**Crystals of space group Cmmm: density and effective electron mass**

Each row of the table is one of 9 crystals of space group Cmmm. The columns give the density and effective electron mass. All entries were obtained with r2SCAN in VASP.

| crystal | density (g/cm³) | electron mass (mₑ) |
|---|---|---|
| Y2PF3 | 3.08 | 0.91 |
| Zr2HfPb3S9 | 5.58 | 0.33 |
| BaCaZr2O6 | 5.34 | 0.54 |
| WSO6 | 5.44 | 0.55 |
| Sr3HfPb2O9 | 7.51 | 0.22 |
| Sr2Br2O | 4.36 | 0.46 |
| SiSn3O8 | 6.47 | 0.25 |
| Ba3ZrTi2O9 | 6.10 | 0.69 |
| MgZn4CdO6 | 6.59 | 0.21 |

Sorted by density, the table starts with Y2PF3 at 3.08 g/cm³. It ends with Sr3HfPb2O9 at 7.51 g/cm³. The table shows a tendency. A larger effective electron mass usually comes with a lower density. An exception appears with Ba3ZrTi2O9 and Sr2Br2O. With 0.69 mₑ, Ba3ZrTi2O9 has the larger effective electron mass, while Sr2Br2O has 0.46 mₑ. The density of Ba3ZrTi2O9, 6.10 g/cm³, is higher than the 4.36 g/cm³ of Sr2Br2O.

Limitation: the calculations say nothing about whether the crystals can be made. Some exist only on paper.